**Maximum zone-centre phonon frequency without LO shift, formation energy and density for crystals of space group F-43m**

Below you will find 14 crystals of space group F-43m. Their maximum zone-centre phonon frequency without LO shift, formation energy and density were computed with MACE-MPA-0 in MACE. The mean atomic mass does not come out of the calculations but follows from the chemical formula.

| crystal | max. phonon at Γ, no LO shift (cm⁻¹) | formation energy (eV/atom) | mean atomic mass (u) | density (g/cm³) |
|---|---|---|---|---|
| TiTaRuW | 241.5 | −0.12 | 128 | 13.451 |
| TaCo4W | 343.9 | −0.09 | 100 | 13.450 |
| Ni2AuBi | 117.7 | 0.31 | 131 | 12.655 |
| TiAlCuPt | 266.7 | −0.71 | 83 | 9.509 |
| TiCo4Mo | 311.7 | −0.11 | 63 | 8.573 |
| AlCu2Mo | 311.8 | 0.17 | 63 | 7.745 |
| BaHfTiSnO6 | 765.1 | −2.92 | 58 | 7.053 |
| CaTiSnPbO6 | 782.9 | −2.36 | 51 | 6.553 |
| Sc2AgSn | 161.3 | −0.12 | 79 | 5.969 |
| Co2CuP2I2 | 359.9 | −0.04 | 71 | 5.602 |
| KCaNbPbO6 | 787.6 | −2.13 | 48 | 5.502 |
| CaLiHfNbO6 | 903.3 | −2.95 | 41 | 5.186 |
| NaCaNbBiO6 | 798.6 | −2.10 | 46 | 5.144 |
| BaTeO4 | 789.8 | −1.53 | 55 | 4.181 |

The maximum zone-centre phonon frequency without LO shift ranges from 117.7 cm⁻¹ for Ni2AuBi up to 903.3 cm⁻¹ for CaLiHfNbO6. Crystals with a higher mean atomic mass tend to have a lower maximum zone-centre phonon frequency without LO shift, though not in every case. Not every pair follows this. For TaCo4W the mean atomic mass is 100 u and the maximum zone-centre phonon frequency without LO shift is 343.9 cm⁻¹. For TiCo4Mo they are 63 u and 311.7 cm⁻¹. So the higher mean atomic mass here comes with the higher maximum zone-centre phonon frequency without LO shift. These results say nothing about whether each crystal can be made. A few of them exist only on paper.